## Calculated volume per atom, density and formation energy of crystals of three elements

The table below lists the volume per atom, density and formation energy of 9 crystals of three elements, all calculated with PBEsol in VASP.

```json
[
  {"crystal": "HfTa3O8 (Pmmm)", "volume per atom (Å³)": 11.89, "density (g/cm³)": 9.885, "formation energy (eV/atom)": -2.8730},
  {"crystal": "NbBiO4 (Pmn2_1)", "volume per atom (Å³)": 13.88, "density (g/cm³)": 7.298, "formation energy (eV/atom)": -2.0494},
  {"crystal": "Zn2SnF6 (P-62m)", "volume per atom (Å³)": 13.88, "density (g/cm³)": 4.833, "formation energy (eV/atom)": -2.1913},
  {"crystal": "Mo3As2P (R32)", "volume per atom (Å³)": 15.28, "density (g/cm³)": 8.491, "formation energy (eV/atom)": -0.4269},
  {"crystal": "AuBS2 (P3m1)", "volume per atom (Å³)": 15.68, "density (g/cm³)": 7.197, "formation energy (eV/atom)": 0.0908},
  {"crystal": "InAuSe2 (R-3m)", "volume per atom (Å³)": 21.58, "density (g/cm³)": 9.037, "formation energy (eV/atom)": -0.2193},
  {"crystal": "RbSrI3 (Pnma)", "volume per atom (Å³)": 43.34, "density (g/cm³)": 4.244, "formation energy (eV/atom)": -1.8119},
  {"crystal": "Cs3LuBr6 (Fm-3m)", "volume per atom (Å³)": 43.99, "density (g/cm³)": 3.975, "formation energy (eV/atom)": -1.9351},
  {"crystal": "CsSnI3 (cubic perovskite)", "volume per atom (Å³)": 46.71, "density (g/cm³)": 4.495, "formation energy (eV/atom)": -1.1062}
]
```

The volume per atom ranges from 11.89 Å³ for HfTa3O8 up to 46.71 Å³ for CsSnI3. A higher density and a smaller volume per atom tend to go together in these crystals, even if not every crystal fits the pattern. Not every pair follows this pattern. Compare InAuSe2 and Zn2SnF6: InAuSe2 has the higher density, 9.037 g/cm³ to 4.833 g/cm³, and still its volume per atom, 21.58 Å³, is larger than the 13.88 Å³ of Zn2SnF6. Even with more volume per atom, InAuSe2 ends up denser than Zn2SnF6. Its atoms have a mean mass of 117.43 u, compared with 40.38 u for Zn2SnF6. As density is the ratio of mean atomic mass to volume per atom, the larger mass of InAuSe2 explains the result.